### Young's modulus, bulk modulus and lattice parameter a of crystals of the Cu3Au type

This page collects the calculated Young's modulus, bulk modulus and lattice parameter a of 12 crystals of the Cu3Au type, obtained with PET-OMat-S in UPET.

| crystal | Young's modulus (GPa) | bulk modulus (GPa) | a (Å) |
|---|---|---|---|
| Al3Cu | 74.28 | 105.67 | 3.918 |
| AgRh3 | 203.54 | 192.31 | 3.904 |
| MgZr3 | 92.53 | 71.36 | 4.475 |
| Li3Sc | 18.98 | 20.51 | 4.398 |
| AlCu3 | 123.49 | 120.22 | 3.676 |
| Zn3Ni | 92.10 | 111.04 | 3.745 |
| FeRu3 | 390.19 | 218.60 | 3.738 |
| AcLa3 | 26.28 | 21.30 | 5.377 |
| Ag3Sb | 64.42 | 77.28 | 4.289 |
| CoIr3 | 417.54 | 271.09 | 3.794 |
| Fe3Sb | 131.59 | 95.18 | 3.793 |
| TaPd3 | 109.86 | 198.20 | 3.974 |

AcLa3 has the largest lattice parameter a in the table, 5.377 Å, and AlCu3 the smallest lattice parameter a, 3.676 Å. Where the lattice parameter a is larger, the bulk modulus is usually lower. One exception is CoIr3 compared with AlCu3: a larger lattice parameter a (3.794 Å against 3.676 Å), but a higher bulk modulus (271.09 GPa against 120.22 GPa). Likewise, TaPd3 has a larger lattice parameter a than Fe3Sb (3.974 Å against 3.793 Å), yet its bulk modulus is higher, at 198.20 GPa against 95.18 GPa. Compare FeRu3 and Fe3Sb: nearly equal lattice parameter a (3.738 Å, 3.793 Å), clearly different bulk modulus (218.60 GPa, 95.18 GPa).